### A table of maximum gap near the Fermi level and maximum atomic spin moment for point defects in crystals that contain oxygen

In this example we look at 12 point defects in crystals that contain oxygen. For each of them the table gives the maximum gap near the Fermi level and maximum atomic spin moment, all calculated with TM using VASP. It is important to know that the atomic positions and cell shapes came from an earlier relaxation with r2SCAN.

| crystal | crystal structure | defect | max. gap near the Fermi level (eV) | max. spin moment of an atom (μB) |
|---|---|---|---|---|
| SrSiO3 | C2/c | Ga-doped, cell of 30 atoms | 4.201 | 0.217 |
| Y2O3 | P-3m1 | Ba-doped, cell of 45 atoms | 4.060 | 0.112 |
| LaAlO3 | R-3c | Hg-doped, cell of 70 atoms | 3.264 | 0.220 |
| LiNbO3 | R3c | 7.14% Te | 2.219 | 0.189 |
| AlAgSiO4 | I-4 | Ga-doped, cell of 35 atoms | 2.108 | 0.115 |
| GeO2 | P4_12_12 | Ag-doped, cell of 24 atoms | 1.701 | 0.183 |
| CaO | rock salt | 3.7% Ge | 1.387 | 0.707 |
| SrTiO3 | I4/mcm | Re-doped, cell of 40 atoms | 1.153 | 1.857 |
| TiNiO3 | R-3 | 25% Cu | 1.119 | 1.610 |
| BaO2 | I4/mmm | Si-doped, cell of 24 atoms | 1.094 | 0.391 |
| Ti4Bi2O11 | C2/m | Ge-doped, cell of 51 atoms | 0.944 | 0.333 |
| SnO2 | P4_2/mnm | Cr-doped, cell of 24 atoms | 0.781 | 1.943 |

As a rule of thumb for this table, a larger maximum gap near the Fermi level mostly comes with a smaller maximum atomic spin moment, even if not every pair of crystals follows it. The comparison of Ga-doped SrSiO3 with Ga-doped AlAgSiO4 goes against the trend. Although Ga-doped SrSiO3 has the larger maximum gap near the Fermi level of the two, 4.201 eV rather than 2.108 eV, its maximum atomic spin moment is larger: 0.217 μB against 0.115 μB. If we sort the table by maximum gap near the Fermi level, Ga-doped SrSiO3 comes out on top with 4.201 eV, and Cr-doped SnO2 sits at the bottom with 0.781 eV.